The following table gives calculated transverse speed of sound and elastic constant C33 for 12 crystals that contain magnesium. The calculations used SevenNet-0 and were carried out with SevenNet.

```
crystal      structure  transverse speed of sound (km/s)  C33 (GPa)
Mg2GeSnO6           R3                               3.7     220.13
MgNiO2            P3m1                               3.8     249.99
LiMgAlF6         P-31c                               4.0     129.96
Mg2TiSiO6           R3                               4.7     278.22
SrLi2MgP2O8        P-3                               3.7     135.50
MgPbSe2           R-3m                               2.0     114.49
MgZnSe2         P4/mmm                               2.5     102.59
Mg3Bi2           P-3m1                               1.3      51.33
Mg4ZnO5           R-3m                               4.4     271.73
Mg2ZrTiO6       P4/mmm                               4.0     313.55
Mg2TeS            P3m1                               2.3      64.47
MgZnCu2O4         P3m1                               2.2     140.28
```

Of the crystals listed, Mg2ZrTiO6 has the highest elastic constant C33 (313.55 GPa) and Mg3Bi2 the lowest (51.33 GPa). Crystals with a higher elastic constant C33 tend to have a higher transverse speed of sound as well, although the relation is not strict.

Mg2GeSnO6 and LiMgAlF6 run against the tendency: with an elastic constant C33 of 220.13 GPa against 129.96 GPa, Mg2GeSnO6 has the higher elastic constant C33, whereas its transverse speed of sound, 3.7 km/s against 4.0 km/s, is lower. MgPbSe2 and Mg2TeS also do not follow the tendency. The elastic constant C33 of MgPbSe2 is 114.49 GPa and that of Mg2TeS is 64.47 GPa, so MgPbSe2 has the higher elastic constant C33. Its transverse speed of sound, however, is 2.0 km/s, which is lower than the 2.3 km/s of Mg2TeS. The 7 crystals that contain oxygen have a mean elastic constant C33 of 229.91 GPa, compared with 92.57 GPa for the others.